The table below lists mean nearest-neighbour distance and density of states near the Fermi level for 7 films with (11-20) faces that contain sulfur. All values were calculated with r2SCAN in VASP.

```
crystal         crystal structure    film  mean nearest-neighbour distance (Å)  DOS within 0.2 eV of the Fermi level (states/eV per atom)
NiS(11-20)                    R3m  14.1 Å                                 2.21                                                      0.348
Nb2CS(11-20)             P6_3/mmc   4.9 Å                                 2.23                                                      0.493
NaCu4S4(11-20)              P-3m1   7.5 Å                                 2.25                                                      0.342
ZnCuTeS(11-20)                R3m   3.8 Å                                 2.25                                                      0.405
Zr2CS(11-20)             P6_3/mmc   5.1 Å                                 2.33                                                      0.455
NbS(11-20)                WC type   6.5 Å                                 2.46                                                      0.559
Cd2SeS(11-20)                R-3m   5.9 Å                                 2.71                                                      0.268
```

NbS(11-20) has the highest density of states near the Fermi level in the table, at 0.559 states/eV per atom. Cd2SeS(11-20) has the lowest, at 0.268 states/eV per atom. In this set, the density of states near the Fermi level doesn't follow the mean nearest-neighbour distance in any clear direction.